# Values of densities of states near the Fermi level calculated for crystals that contain zirconium

The table lists the densities of states near the Fermi level of 10 crystals that contain zirconium, calculated with r2SCAN+SOC in the unnamed code. Structural relaxation preceded these calculations and used r2SCAN. Unlike the other columns, the mean atomic mass comes from the formula, not from the calculations.

| crystal | mean atomic mass (u) | DOS within 0.2 eV of the Fermi level (states/eV per atom) |
|---|---|---|
| ZrTiMo2N4 (P4mm) | 48 | 0.61 |
| ZrSi2 (Cmcm) | 49 | 0.23 |
| Zr3NbC2N2 (R-3m) | 52 | 0.31 |
| Zr3CN (R-3) | 60 | 0.70 |
| ZrS (NiAs type) | 62 | 0.39 |
| ZrTaNb2N4 (P4mm) | 64 | 0.40 |
| ScZrGa2Ge2 (Amm2) | 70 | 0.37 |
| ZrAs (P6_3/mmc) | 83 | 0.32 |
| ZrTiSn2 (Pmn2_1) | 94 | 0.37 |
| Zr6GeBi2 (P-62m) | 115 | 0.44 |

Zr3CN has the highest density of states near the Fermi level in the table, at 0.70 states/eV per atom, and ZrSi2 the lowest, at 0.23 states/eV per atom. Across the table, the mean atomic mass varies without evident dependence on the density of states near the Fermi level.